### Density, minimum direct gap, effective hole mass and effective electron mass of crystals of space group I4/mmm that contain bromine

Using PBE in VASP, we calculated the density, minimum direct gap, effective hole mass and effective electron mass of 8 crystals of space group I4/mmm that contain bromine, and the results are listed below.

| crystal | density (g/cm³) | minimum direct gap (eV) | hole mass (mₑ) | electron mass (mₑ) |
|---|---|---|---|---|
| Na3AuBr4 | 4.56 | 1.97 | 0.558 | 0.40 |
| Li4AgBr5 | 4.01 | 3.33 | 0.519 | 0.39 |
| K5Br4Cl | 2.49 | 4.36 | 1.701 | 0.40 |
| Na4LiBr5 | 3.15 | 4.07 | 1.354 | 0.33 |
| K3Na2Br5 | 2.75 | 4.00 | 1.496 | 0.38 |
| Na4BrCl3 | 2.40 | 4.71 | 1.784 | 0.38 |
| Rb3Na2Br5 | 3.09 | 3.80 | 1.739 | 0.39 |
| CsRb3H2Br2 | 2.88 | 3.00 | 1.563 | 0.55 |

The highest density in the table belongs to Na3AuBr4 (4.56 g/cm³). The lowest density belongs to Na4BrCl3 (2.40 g/cm³). On the whole, effective hole mass and density pull in opposite directions here: where the effective hole mass is larger, the density is usually lower. Exceptions exist. For Rb3Na2Br5, the effective hole mass is 1.739 mₑ and the density 3.09 g/cm³, for K3Na2Br5 they are 1.496 mₑ and 2.75 g/cm³, so the effective hole mass of Rb3Na2Br5 is larger while its density is higher.